I computed the maximum zone-centre phonon frequency without LO shift and formation energy for 13 crystals of space group Cc with SevenNet-0, using SevenNet 0.13.0, and collect the results in the following table.

```
crystal    max. phonon at Γ, no LO shift (cm⁻¹)  formation energy (eV/atom)
AlCuSeS                                     388                      -0.729
Zr2SiN4                                     830                      -1.268
Hf2SiN4                                     851                      -1.397
GaIn2Sb3                                    171                      -0.119
Ge3Sn3N8                                    763                       0.092
Hf3Ge3N8                                    809                      -0.790
BaSrIn2O5                                   601                      -2.123
Li2GeS3                                     396                      -0.900
SiGeSnO6                                   1042                      -2.005
InCuSeS                                     264                      -0.467
Mg2SiGeO6                                   987                      -2.503
TiGeN2O                                     832                      -1.235
WMoN2                                       701                      -0.378
```

Crystals with a higher maximum zone-centre phonon frequency without LO shift mostly have a lower formation energy. The tendency does not hold for Ge3Sn3N8 and AlCuSeS: although the maximum zone-centre phonon frequency without LO shift of Ge3Sn3N8 (763 cm⁻¹) is higher than that of AlCuSeS (388 cm⁻¹), the formation energy of Ge3Sn3N8 (0.092 eV/atom) is higher than that of AlCuSeS (-0.729 eV/atom).

Likewise, TiGeN2O has a higher maximum zone-centre phonon frequency without LO shift than BaSrIn2O5 (832 cm⁻¹ against 601 cm⁻¹), but I find its formation energy to be higher: -1.235 eV/atom against -2.123 eV/atom. Among these crystals, the formation energy of Ge3Sn3N8 is highest, at 0.092 eV/atom, while that of Mg2SiGeO6 is lowest, at -2.503 eV/atom. The 4 crystals that contain oxygen have a mean formation energy of -1.967 eV/atom. For the others the mean is -0.662 eV/atom.